The table below lists the calculated shear modulus and mean nearest-neighbour distance of 9 crystals that contain indium, obtained with MACE-MPA-0 in MACE. Note on the columns: the mean atomic mass is derived from the formula, not from the calculations.

```
crystal       structure  shear modulus (GPa)  mean nearest-neighbour distance (Å)  mean atomic mass (u)
Sc2InN3           P-3m1                  108                               2.2774                  41.1
Ti4AlInO2         P-6m2                   70                               2.3083                  45.7
TaInB4             Pmmm                   68                               2.0316                  56.5
Al5InAg6O12       P-31m                   65                               2.0076                  45.4
LiInPt2          P4/mmm                   54                               2.7979                 128.0
AlGa3InSbAs4         Cm                   27                               2.5217                  77.2
GaIn3SbAs2P          Pm                   23                               2.5720                  89.6
In3SbP2            Imm2                   22                               2.6199                  88.0
GaIn2Te3           Immm                   18                               3.0735                 113.7
```

Among these crystals, Sc2InN3 has the highest shear modulus at 108 GPa, while GaIn2Te3 has the lowest at 18 GPa. There is a general trend for the shear modulus to be lower where the mean atomic mass is higher. Still, there are departures from the trend, such as LiInPt2 and In3SbP2. Here LiInPt2 has the higher mean atomic mass, at 128.0 u against 88.0 u, while its shear modulus is higher, at 54 GPa against 22 GPa. On average, the shear modulus comes to 23 GPa for the 3 crystals that contain gallium and to 64 GPa for the others.